The table below lists the surface energy and work function of 16 films that contain tungsten, all calculated with PBEsol in GPAW.

```
crystal	crystal structure	film	surface energy (J/m²)	work function (eV)
WMo(100)	Cmmm	7.8 Å	4.0	4.15
W2C(001)	Pbcn	10.4 Å	3.8	4.03
TaW(100)	C2/m	11.2 Å	3.8	4.15
W2Mo3(100)	C2/m	3.5 Å	3.5	4.33
WMo2(001)	Cmcm	6.7 Å	3.4	4.85
WMo3(010)	Cmmm	6.7 Å	3.3	4.84
VW(010)	Cmmm	4.4 Å	3.2	4.75
NbW(010)	Cmmm	9.0 Å	2.9	4.70
NiPtW(100)	Imm2	4.1 Å	2.9	4.93
VW3Si6Ge2(100)	C2/m	11.8 Å	2.4	4.51
TaW2Si4Ge2(010)	Cm	4.6 Å	2.2	4.58
WSiGe(0001)	P3_212	4.5 Å	2.0	4.61
TaWO4(100)	Cmmm	14.0 Å	1.5	4.51
HfWN2(10-10)	P-3m1	5.0 Å	1.0	3.81
ZrWTe8(110)	P422	18.3 Å	0.3	4.03
HfWTe8(100)	P422	6.5 Å	0.2	4.68
```

NiPtW(100) has the largest work function in the table, 4.93 eV, and HfWN2(10-10) the smallest work function, 3.81 eV. No clear relation between surface energy and work function appears in this table.